**Calculated effective hole mass and band gap of crystals that contain bismuth**

Listed below are 10 crystals that contain bismuth with their effective hole mass and band gap. All values were calculated with rVV10, using the unnamed code.

| crystal | hole mass (mₑ) | band gap (eV) |
|---|---|---|
| SiBiTe3 (R-3) | 0.254 | 0.45 |
| InBiSe3 (R3m) | 0.386 | 0.58 |
| InBiTeS2 (Pm) | 0.450 | 0.46 |
| GeBiSbSe4 (R3m) | 0.461 | 0.38 |
| GeBiSb3S7 (P3m1) | 0.397 | 0.43 |
| Bi2SeO5 (Aem2) | 1.554 | 2.66 |
| GeSnBi4Te8 (P-1) | 0.104 | 0.41 |
| InBiS3 (R3m) | 0.647 | 0.96 |
| Bi4Te2SeS3 (Pm) | 0.530 | 0.77 |
| BiTeCl (P6_3mc) | 0.653 | 0.99 |

The smallest band gap is that of GeBiSbSe4, 0.38 eV. The largest is that of Bi2SeO5, 2.66 eV. The tendency is for the band gap to be larger in crystals whose effective hole mass is larger. GeBiSbSe4 goes against this. Its effective hole mass is larger than that of SiBiTe3 (0.461 mₑ against 0.254 mₑ), yet its band gap is smaller (0.38 eV against 0.45 eV).

Calculations of this kind do not show whether all of these crystals can be made. Some exist only on paper.